Crystals with the fcc structure and their elastic constant C12, volume per atom and Young's modulus

The following table gives the elastic constant C12, volume per atom and Young's modulus of 12 crystals with the fcc structure, as calculated with PET-OMat-S in UPET 0.3.1.

| crystal | C12 (GPa) | volume per atom (Å³) | Young's modulus (GPa) |
|---|---|---|---|
| Rb | 2 | 91.389 | 4.9 |
| Ca | 14 | 42.052 | 21.6 |
| La | 17 | 36.645 | 28.2 |
| Y | 29 | 32.331 | 42.7 |
| Er | 32 | 30.414 | 48.0 |
| Sn | 44 | 27.998 | 21.4 |
| Bi | 44 | 31.183 | 29.9 |
| Mn | 65 | 11.177 | 142.9 |
| Zr | 72 | 23.187 | 73.5 |
| Hf | 76 | 22.396 | 102.4 |
| Ag | 80 | 17.861 | 60.5 |
| Rh | 171 | 14.040 | 356.1 |

Crystals with a larger volume per atom generally had a lower elastic constant C12. This did not hold for Hf and Mn. The volume per atom of Hf, 22.396 Å³, exceeded that of Mn, 11.177 Å³, but the elastic constant C12 of Hf was higher, at 76 GPa against 65 GPa. Of the crystals in the table, Rb had the largest volume per atom, at 91.389 Å³, and Mn the smallest, at 11.177 Å³.